Crystals that contain aluminium: mean nearest-neighbour distance and formation energy

We calculated the mean nearest-neighbour distance and formation energy for 7 crystals that contain aluminium with rVV10 in Quantum ESPRESSO 7.5, and the results are listed below. You do not need a calculation for the mean atomic mass: it comes straight from the formula.

```
crystal,mean atomic mass (u),mean nearest-neighbour distance (Å),formation energy (eV/atom)
Al2PN (R3m),24.7,2.05,-0.74
AlBN2 (P-6m2),16.5,1.67,-0.50
AlRh (CsCl type),64.9,2.62,-1.04
V3Al (Pm-3n),45.0,2.48,-0.14
Zr3Al (Pm-3n),75.2,2.86,-0.23
AlB3P2N2 (Pmm2),18.7,1.64,0.04
Al2B2SbN3 (P-6m2),29.9,2.20,1.97
```

The mean nearest-neighbour distance runs from 1.64 Å for AlB3P2N2 up to 2.86 Å for Zr3Al. There is a tendency here: a higher mean atomic mass usually goes along with a larger mean nearest-neighbour distance. AlB3P2N2 and AlBN2 go against this. With 18.7 u, AlB3P2N2 has the higher mean atomic mass (for AlBN2 it is 16.5 u), but the mean nearest-neighbour distance of AlB3P2N2, 1.64 Å, is smaller than that of AlBN2, 1.67 Å.